Calculations with r2SCAN, performed in VASP, provide the distance to the site's neighbours, density of states near the Fermi level and change in volume per atom of 16 point defects in crystals that contain tin, which are shown in the table.

| crystal | crystal structure | defect | mean distance to neighbours (Å) | DOS within 0.4 eV of the Fermi level (states/eV per atom) | change in volume (%) |
|---|---|---|---|---|---|
| CuAgSn | I4/mmm | 25% Zn | 2.758 | 0.33 | -4.106 |
| Si2GeSnC2 | I-4m2 | As-doped, cell of 30 atoms | 2.000 | 0.10 | -1.862 |
| Ti3Sn | P6_3/mmc | Ga-doped, cell of 24 atoms | 2.870 | 1.05 | -1.512 |
| MgCu4Sn | F-43m | Zn-doped, cell of 24 atoms | 2.874 | 0.32 | -1.408 |
| Nb3Sn | Pm-3n | Si-doped, cell of 32 atoms | 2.847 | 1.05 | -1.333 |
| GeSn | P-3m1 | 25% P | 2.542 | 0.19 | -1.163 |
| Si2Ge5Sn | P3m1 | As-doped, cell of 32 atoms | 2.509 | 0.15 | -1.078 |
| CuAu5Sn6 | P-3m1 | 20% Zn | 2.774 | 0.34 | -0.800 |
| MgCuSn | half-Heusler | Li-doped, cell of 24 atoms | 2.670 | 0.34 | -0.667 |
| Si3GeSnC3 | P3m1 | Al-doped, cell of 32 atoms | 2.317 | 0.14 | -0.344 |
| Si5Ge3Sn2 | R3m | 25% Sb | 2.621 | 0.21 | 0.261 |
| AuSn | NiAs type | 6.25% Y | 2.954 | 0.34 | 0.495 |
| Si5Sn3 | P3m1 | 5% Al | 2.526 | 0.11 | 0.635 |
| Zn3Pt3Sn2 | Pmm2 | 16.7% Al | 2.896 | 0.28 | 0.777 |
| Si5Ge3Sn3C5 | Pm | 20% B | 1.918 | 0.10 | 1.319 |
| SiGeSn | P3m1 | In-doped, cell of 24 atoms | 2.690 | 0.10 | 1.562 |

- The crystals Ga-doped Ti3Sn and Zn3Pt3Sn2 with 16.7% Al have nearly the same distance to the site's neighbours (2.870 Å and 2.896 Å), but clearly different values of density of states near the Fermi level (1.05 states/eV per atom and 0.28 states/eV per atom).
- Crystals with a larger distance to the site's neighbours tend to have a higher density of states near the Fermi level as well, although the relation is not strict.
- A case that does not fit is that of Zn3Pt3Sn2 with 16.7% Al and CuAu5Sn6 with 20% Zn. The distance to the site's neighbours is 2.896 Å for Zn3Pt3Sn2 with 16.7% Al and 2.774 Å for CuAu5Sn6 with 20% Zn, and the density of states near the Fermi level is 0.28 states/eV per atom and 0.34 states/eV per atom, so the crystal with the larger distance to the site's neighbours here has the lower density of states near the Fermi level.
- The mean density of states near the Fermi level is 0.13 states/eV per atom among the 7 crystals that contain silicon and 0.47 states/eV per atom among those that do not.